For 10 films with (100) faces I calculated electron affinity, minimum direct gap and ionisation energy with PBEsol+D3. The runs were done in SIESTA 5.4.2, and the results are in the table. Before these calculations, all crystal structures were relaxed with PBEsol.

<table>
<tr><th>crystal</th><th>crystal structure</th><th>film</th><th>electron affinity (eV)</th><th>minimum direct gap (eV)</th><th>ionisation energy (eV)</th></tr>
<tr><td>ZnGeN2(100)</td><td>Pna2_1</td><td>13.6 Å</td><td>4.3</td><td>1.18</td><td>5.435</td></tr>
<tr><td>MgZn4S5(100)</td><td>I-4</td><td>17.1 Å</td><td>4.2</td><td>1.67</td><td>5.889</td></tr>
<tr><td>AlGaAg2As2I2(100)</td><td>C2</td><td>9.2 Å</td><td>4.1</td><td>0.91</td><td>4.739</td></tr>
<tr><td>ZnCd2SeS2(100)</td><td>I-4m2</td><td>8.1 Å</td><td>4.0</td><td>1.74</td><td>5.784</td></tr>
<tr><td>AlB2N3(100)</td><td>I-4m2</td><td>6.8 Å</td><td>4.0</td><td>1.40</td><td>5.411</td></tr>
<tr><td>AlGaInSb3(100)</td><td>Imm2</td><td>4.4 Å</td><td>3.7</td><td>1.02</td><td>4.764</td></tr>
<tr><td>CaCdF4(100)</td><td>C2/m</td><td>12.5 Å</td><td>3.4</td><td>4.42</td><td>7.853</td></tr>
<tr><td>Mg2HgTe2Se(100)</td><td>Imm2</td><td>4.5 Å</td><td>3.3</td><td>2.25</td><td>5.569</td></tr>
<tr><td>Na2MgCl4(100)</td><td>Pbam</td><td>13.7 Å</td><td>2.4</td><td>4.12</td><td>6.480</td></tr>
<tr><td>MgSiN2(100)</td><td>Pna2_1</td><td>5.3 Å</td><td>2.2</td><td>2.55</td><td>4.767</td></tr>
</table>

Sorting by electron affinity roughly reverses the order by minimum direct gap, with a larger electron affinity usually meaning a smaller minimum direct gap. MgZn4S5(100) goes against this: its electron affinity is larger than that of AlGaInSb3(100) (4.2 eV against 3.7 eV), yet its minimum direct gap is larger (1.67 eV against 1.02 eV). Of all entries, ZnGeN2(100) has the largest electron affinity, at 4.3 eV. MgSiN2(100) has the smallest, at 2.2 eV. For the 4 entries that contain magnesium, the average electron affinity comes to 3.0 eV, and for the remainder to 3.9 eV.